The following table collects the surface energy and mean nearest-neighbour distance for 16 films with (100) faces. Every entry comes from a calculation with SevenNet-0 in SevenNet 0.13.0.

```
crystal	crystal structure	film	surface energy (J/m²)	mean nearest-neighbour distance (Å)
FeCo4(100)	C2/m	3.6 Å	2.18	2.37
Zr6CN5(100)	C2/m	9.8 Å	2.03	2.22
GaAlN2(100)	P-4m2	4.7 Å	1.93	1.85
ZnSiO3(100)	C2/m	17.6 Å	1.57	1.81
Co3NiCu2(100)	C2/m	4.1 Å	1.56	2.41
Ca2CuO3(100)	Immm	8.1 Å	1.32	2.03
AlCu3(100)	Pmmn	8.5 Å	1.16	2.56
PdSi(100)	Pnma	5.5 Å	1.00	2.47
CeNi2Ge2(100)	I4/mmm	8.2 Å	0.98	2.45
CoNiGe2(100)	Pmn2_1	3.4 Å	0.91	2.35
ZrGeO4(100)	I-4m2	7.7 Å	0.64	1.90
VO2(100)	P4_2/mnm	9.2 Å	0.64	1.83
Sr2MgSb2(100)	Cmc2_1	9.5 Å	0.56	3.00
NbSi2BiO8(100)	I-4m2	3.4 Å	0.49	1.72
In5AsP4(100)	Imm2	4.2 Å	0.45	2.56
Ni2SiGe(100)	P2_1	9.2 Å	0.34	2.35
```

The largest mean nearest-neighbour distance in the table belongs to Sr2MgSb2(100) (3.00 Å). The smallest belongs to NbSi2BiO8(100) (1.72 Å). Plotting mean nearest-neighbour distance against surface energy for this table would show a scatter without a clear trend. The surface energy alone does not settle the mean nearest-neighbour distance. For ZnSiO3(100) and Co3NiCu2(100), the surface energy is 1.57 J/m² and 1.56 J/m², nearly equal, but the mean nearest-neighbour distance is 1.81 Å and 2.41 Å.